The band gaps of 10 crystals of space group P-3m1 were computed with LDA in PySCF. The table collects the results. We took the structures from earlier relaxations with r2SCAN. Mean atomic masses are taken from the formulas, not from the calculations.

| crystal | mean atomic mass (u) | band gap (eV) |
|---|---|---|
| HfCu2P2 | 73.51 | 0.00 |
| Ir2RuSi6 | 72.67 | 0.00 |
| Ge3Te2Se | 92.01 | 0.29 |
| Pb3Te2Se | 159.30 | 0.55 |
| SrCa2Te3 | 91.76 | 1.52 |
| SrCa2Se3 | 67.45 | 2.06 |
| Li2SnN2 | 32.12 | 2.12 |
| SrCa2S3 | 43.99 | 2.37 |
| Ca2ZnO3 | 32.26 | 2.99 |
| Ca2MgO3 | 25.41 | 4.04 |

The band gap decreases steadily down the group (SrCa2S3 2.37 eV, SrCa2Se3 2.06 eV, SrCa2Te3 1.52 eV). Where the band gap is larger, the mean atomic mass is usually lower. Pb3Te2Se and HfCu2P2 go against this tendency. The band gap of Pb3Te2Se is larger (0.55 eV against 0.00 eV), yet its mean atomic mass is higher (159.30 u against 73.51 u). SrCa2Te3 and Ir2RuSi6 are also an exception. SrCa2Te3 has the larger band gap (1.52 eV against 0.00 eV), yet its mean atomic mass is higher (91.76 u against 72.67 u). For the 5 crystals that contain calcium, the mean band gap is 2.60 eV, against 0.59 eV for the rest.